**Arsenic-doped crystals: distance to the site's neighbours and change in volume per atom**

I ran PBEsol calculations in the unnamed code on 9 arsenic-doped crystals, and the table below collects their distance to the site's neighbours and change in volume per atom.

\begin{tabular}{lrrrr}
\hline
crystal & crystal structure & defect & mean distance to neighbours (Å) & change in volume (\%) \\
\hline
Ni2SiO4 & spinel & As-doped, cell of 56 atoms & 1.818 & 1.327 \\
Ba2ZrO4 & I4/mmm & As-doped, cell of 35 atoms & 2.565 & 5.747 \\
HfO2 & P2\_1/c & As-doped, cell of 24 atoms & 2.548 & 2.893 \\
YN & rock salt & As-doped, cell of 54 atoms & 2.618 & 2.258 \\
PbTiO3 & P4mm & As-doped, cell of 30 atoms & 2.398 & 9.290 \\
YCo2Ge2 & I4/mmm & As-doped, cell of 25 atoms & 2.349 & -0.102 \\
ZnS & zinc blende & As-doped, cell of 54 atoms & 2.511 & 1.418 \\
In & I4/mmm & As-doped, cell of 32 atoms & 3.242 & -0.834 \\
SiO2 & P4\_2/mnm & As-doped, cell of 24 atoms & 1.928 & 4.609 \\
\hline
\end{tabular}

In this table, the distance to the site's neighbours and the change in volume per atom show no clear relation. As-doped In has the largest distance to the site's neighbours here (3.242 Å), while As-doped Ni2SiO4 has the smallest (1.818 Å).